### Table of formation energy, Young's modulus, volume per atom and longitudinal speed of sound for crystals that contain titanium

For this exercise we computed the formation energy, Young's modulus, volume per atom and longitudinal speed of sound of 15 crystals that contain titanium with PET-OMat-S, using UPET 0.3.1, and collected the results in the following table.

| crystal | structure | formation energy (eV/atom) | Young's modulus (GPa) | volume per atom (Å³) | longitudinal speed of sound (km/s) |
|---|---|---|---|---|---|
| SrTiMnSe4 | Imma | −1.02 | 49 | 26.4 | 3.93 |
| TiZnNi2 | Pmmm | −0.36 | 115 | 12.8 | 5.24 |
| TiNi4As2 | P4_2/mnm | −0.41 | 144 | 12.9 | 5.47 |
| TiCo4Ir2W | Amm2 | −0.32 | 338 | 12.7 | 5.52 |
| TiVCo4Sn2 | P4/nmm | −0.24 | 208 | 13.8 | 5.64 |
| Ti4CoNiCu2 | P4mm | −0.20 | 159 | 13.9 | 5.77 |
| TiAlIrRu | P4mm | −0.89 | 278 | 14.2 | 5.77 |
| HfTiSi3Ge | Cm | −0.51 | 197 | 15.8 | 5.84 |
| Ti4Ni4PtSi2Ge | Pm | −0.70 | 180 | 13.9 | 5.86 |
| Ti2PtSi2 | P4/mbm | −0.90 | 228 | 14.9 | 6.04 |
| TiSiS4 | I4_1/amd | −0.76 | 104 | 19.7 | 6.81 |
| HfTiNbN3 | Imm2 | −1.52 | 324 | 10.9 | 6.85 |
| HfTiVN3 | P-3m1 | −1.51 | 344 | 10.1 | 6.99 |
| TiNb4N5 | C2/m | −1.11 | 313 | 10.8 | 7.57 |
| TiCr3N4 | Pm-3m | −0.78 | 304 | 9.0 | 8.25 |

- The Young's modulus ranges from 49 GPa for SrTiMnSe4 up to 344 GPa for HfTiVN3.
- As a rule, though not without exceptions, the crystals whose volume per atom is larger are those whose Young's modulus is lower.
- Not every pair follows the trend. Compare Ti2PtSi2 and TiZnNi2: the volume per atom is 14.9 Å³ for Ti2PtSi2 and 12.8 Å³ for TiZnNi2, while the Young's modulus is 228 GPa and 115 GPa, so here the Young's modulus is higher for the crystal whose volume per atom is larger.
- Grouping the crystals gives the following means for the Young's modulus: 321 GPa for the 4 that contain nitrogen, and 182 GPa for the remainder.
- Compare TiNi4As2 and TiCo4Ir2W: their volume per atom is almost the same (12.9 Å³ and 12.7 Å³), but their Young's modulus clearly differs, 144 GPa against 338 GPa.